This table gives the minimum optical phonon frequency, maximum zone-centre phonon frequency without LO shift and band gap of 12 crystals of three elements, as obtained from HSE06+D3(BJ) calculations carried out in the unnamed code. The mean atomic mass in the table is not a result of the calculations. It follows directly from the chemical formula.

\begin{tabular}{lrrrr}
\hline
crystal & mean atomic mass (u) & min. optical phonon at Γ (cm⁻¹) & max. phonon at Γ, no LO shift (cm⁻¹) & band gap (eV) \\
\hline
H3C4O (P2\_1/c) & 8.38 & 40.89 & 3300 & 3.8 \\
H5C9Cl (P-1) & 9.91 & 24.18 & 3236 & 1.8 \\
H9C14I (Pnma) & 12.67 & 19.03 & 3223 & 3.4 \\
H3SeC4 (P2\_1/c) & 16.25 & 31.40 & 3261 & 3.2 \\
TeH3C4 (P2\_1/c) & 22.33 & 30.38 & 3242 & 2.6 \\
SiGeS4 (I4\_1/a) & 38.16 & 46.83 & 614 & 2.3 \\
ZrTiS6 (Pm) & 41.43 & 84.94 & 592 & 1.4 \\
GaInO3 (Cmc2\_1) & 46.51 & 73.45 & 742 & 3.4 \\
GaInS3 (Cmc2\_1) & 56.14 & 44.69 & 407 & 2.9 \\
ZrHf3S8 (P-3m1) & 73.60 & 61.52 & 345 & 1.5 \\
Ga4Te3Se (Pm) & 92.58 & 50.38 & 301 & 0.7 \\
CdHg3O4 (Pm) & 97.27 & -40.32 & 619 & 1.5 \\
\hline
\end{tabular}

At the two ends of the range in maximum zone-centre phonon frequency without LO shift are H3C4O, with 3300 cm⁻¹, and Ga4Te3Se, with 301 cm⁻¹. Looking down the table, one sees that the mean atomic mass mostly runs opposite to the maximum zone-centre phonon frequency without LO shift: crystals with a higher maximum zone-centre phonon frequency without LO shift usually have a lower mean atomic mass. The trend does not hold for CdHg3O4 and GaInS3. Although CdHg3O4 has the higher maximum zone-centre phonon frequency without LO shift of the two (619 cm⁻¹ against 407 cm⁻¹), its mean atomic mass is higher than that of GaInS3 (97.27 u against 56.14 u). The comparison of H3SeC4 with H5C9Cl gives a further counterexample. The maximum zone-centre phonon frequency without LO shift is higher for H3SeC4 (3261 cm⁻¹) than for H5C9Cl (3236 cm⁻¹), while the mean atomic mass is higher for H3SeC4 (16.25 u) than for H5C9Cl (9.91 u). Although the maximum zone-centre phonon frequency without LO shift of SiGeS4 (614 cm⁻¹) is close to that of CdHg3O4 (619 cm⁻¹), the two differ clearly in mean atomic mass, with 38.16 u and 97.27 u. When reading the phonon frequencies, treat any negative value as an imaginary frequency. A structure that shows one is not stable in this form.